Crystals of three elements: effective hole mass, volume per atom and Poisson's ratio

We calculated the effective hole mass, volume per atom and Poisson's ratio of 14 crystals of three elements with r2SCAN+rVV10, using VASP. The table collects the results.

```json
[
  {"crystal": "Cd2SeS", "structure": "P-4m2", "hole mass (mₑ)": 0.3, "volume per atom (Å³)": 26.84, "Poisson's ratio": 0.38},
  {"crystal": "HfSeS", "structure": "P3m1", "hole mass (mₑ)": 0.3, "volume per atom (Å³)": 23.73, "Poisson's ratio": 0.22},
  {"crystal": "HfSnS4", "structure": "P-3m1", "hole mass (mₑ)": 0.9, "volume per atom (Å³)": 22.64, "Poisson's ratio": 0.23},
  {"crystal": "Au4BrN", "structure": "P-43m", "hole mass (mₑ)": 0.4, "volume per atom (Å³)": 22.43, "Poisson's ratio": 0.48},
  {"crystal": "Ca3PN", "structure": "Pm-3m", "hole mass (mₑ)": 0.3, "volume per atom (Å³)": 20.75, "Poisson's ratio": 0.17},
  {"crystal": "LaHS", "structure": "P4/nmm", "hole mass (mₑ)": 0.5, "volume per atom (Å³)": 18.01, "Poisson's ratio": 0.28},
  {"crystal": "LuHS", "structure": "P4/nmm", "hole mass (mₑ)": 0.7, "volume per atom (Å³)": 14.25, "Poisson's ratio": 0.23},
  {"crystal": "Ge3SnO6", "structure": "R3", "hole mass (mₑ)": 0.8, "volume per atom (Å³)": 14.15, "Poisson's ratio": 0.29},
  {"crystal": "Sc5GaN6", "structure": "P-62m", "hole mass (mₑ)": 0.4, "volume per atom (Å³)": 13.01, "Poisson's ratio": 0.32},
  {"crystal": "Ga5BN6", "structure": "P-62m", "hole mass (mₑ)": 1.8, "volume per atom (Å³)": 12.40, "Poisson's ratio": 0.29},
  {"crystal": "TiSiC2", "structure": "P-4m2", "hole mass (mₑ)": 1.2, "volume per atom (Å³)": 11.70, "Poisson's ratio": 0.34},
  {"crystal": "GaInN2", "structure": "R-3m", "hole mass (mₑ)": 0.6, "volume per atom (Å³)": 10.96, "Poisson's ratio": 0.28},
  {"crystal": "CaH2O2", "structure": "P-3m1", "hole mass (mₑ)": 1.3, "volume per atom (Å³)": 10.48, "Poisson's ratio": 0.26},
  {"crystal": "CdH2O2", "structure": "P-3m1", "hole mass (mₑ)": 1.1, "volume per atom (Å³)": 9.71, "Poisson's ratio": 0.30}
]
```

The volume per atom and the Poisson's ratio vary here without any clear connection. The Poisson's ratio ranges from 0.17 for Ca3PN up to 0.48 for Au4BrN.